Here I collect 8 point defects in crystals that contain silicon and give their maximum gap near the Fermi level and maximum atomic spin moment, each calculated with PBE+D3(BJ) using Quantum ESPRESSO. Before these calculations, I relaxed the crystal structures with PBE.

```
crystal   crystal structure                                      defect  max. gap near the Fermi level (eV)  max. spin moment of an atom (μB)
SiO2                    R32                  Bi-doped, cell of 27 atoms                                 3.4                             0.165
Si3N4                P6_3/m                   C-doped, cell of 42 atoms                                 2.7                             0.384
Si5GeN8                 I-4  Si vacancy (site 1 of 2), cell of 27 atoms                                 2.6                             0.470
SiGeO4                  I-4                  Sb-doped, cell of 30 atoms                                 2.4                             0.125
Si2GeN4               I-42d                Si vacancy, cell of 27 atoms                                 2.3                             0.457
Si3Ge3N8                 R3                   C-doped, cell of 28 atoms                                 1.4                             0.424
SiS2                  I-42d                                      25% As                                 1.3                             0.306
SiC                  P6_3mc                                    16.7% Sb                                 0.5                             0.405
```

The maximum gap near the Fermi level ranges from 0.5 eV for SiC with 16.7% Sb to 3.4 eV for Bi-doped SiO2. In this table I see no clear relation between the maximum gap near the Fermi level and the maximum atomic spin moment.